Calculation record: density of states near the Fermi level, maximum shift of a host atom and defect formation energy of aluminium vacancies

For 11 aluminium vacancies, the density of states near the Fermi level, maximum shift of a host atom and defect formation energy were calculated with LDA, using VASP, and are listed below.

```
crystal,crystal structure,defect,DOS within 0.4 eV of the Fermi level (states/eV per atom),max. shift of a host atom (Å),defect formation energy (eV)
AlRu3,Fm-3m,"Al vacancy, cell of 31 atoms",1.18,0.09,2.98
AlIr,R-3m,"Al vacancy, cell of 31 atoms",0.52,0.07,2.23
Ti3NbAl2C2,P3m1,"Al vacancy (next to 6 Al, 3 Nb and 3 Ti), cell of 31 atoms",0.49,0.05,3.39
AlIn2AsP2,P-3m1,"Al vacancy, cell of 23 atoms",0.49,0.08,2.59
TiTaAl6,Cmmm,"Al vacancy (site 2 of 3), +1.5% biaxial strain in the (001) plane, cell of 31 atoms",0.44,0.17,2.80
Al8Co3,C2/m,"Al vacancy (site 4 of 4), cell of 32 atoms",0.39,1.20,-0.40
MgAl2,P-3m1,"Al vacancy, cell of 26 atoms",0.38,0.05,0.88
AlRe2B2,Cmmm,"Al vacancy, cell of 24 atoms",0.31,0.09,1.52
Al6NiRu,P-6m2,"Al vacancy (next to 3 Ru), cell of 31 atoms",0.30,0.10,1.41
AlAg,WC type,"Al vacancy, cell of 35 atoms",0.24,0.07,0.20
Al5BP2N4,P3m1,"Al vacancy (site 3 of 5), cell of 35 atoms",0.10,2.07,1.82
```

The density of states near the Fermi level is highest for the Al vacancy in AlRu3, at 1.18 states/eV per atom, and lowest for the Al vacancy in Al5BP2N4, at 0.10 states/eV per atom. Ordering the crystals by density of states near the Fermi level shows that the defect formation energy is generally higher where the density of states near the Fermi level is higher. Compared with the Al vacancy in Al5BP2N4, the Al vacancy in Al8Co3 has a higher density of states near the Fermi level (0.39 states/eV per atom against 0.10 states/eV per atom) but a defect formation energy that is lower (−0.40 eV against 1.82 eV). This pair runs against the tendency.

The energies listed are for neutral defects, taking the pure elements as the source and sink of atoms.